The table below lists the density and band gap of 11 crystals that contain cadmium, as calculated with LDA in SIESTA 5.4.2.

```
crystal,density (g/cm³),band gap (eV)
Cd4SO3 (Pm-3m),7.86,0.000
CdPbSe2 (P-6m2),6.22,0.000
CdSnTeS (R3m),6.55,0.000
Cd4SnTe4Se (R3m),7.47,0.000
Zn3CdO4 (Amm2),5.99,0.451
Mg2CdHg2Se5 (I-4m2),5.79,0.503
ZnCd3Se4 (I-42m),6.59,0.609
Zn3CdHgS5 (R3m),5.25,0.896
Mg3CdTe3Se (Pmm2),4.30,1.724
ZnCdC2N4 (R-3m),4.69,2.051
MgCdF4 (P4/mmm),5.27,3.835
```

The density ranges from 4.30 g/cm³ for Mg3CdTe3Se to 7.86 g/cm³ for Cd4SO3. On the whole, a larger band gap is accompanied by a lower density, though some exceptions occur. An exception to this is found in ZnCd3Se4 and CdPbSe2. The band gap of ZnCd3Se4 is larger (0.609 eV against 0.000 eV), yet its density is higher, at 6.59 g/cm³ compared with 6.22 g/cm³. A mean density of 5.12 g/cm³ is obtained for the 3 crystals that contain magnesium, and one of 6.33 g/cm³ for the rest. With LDA, the calculated band gaps are usually smaller than the measured ones.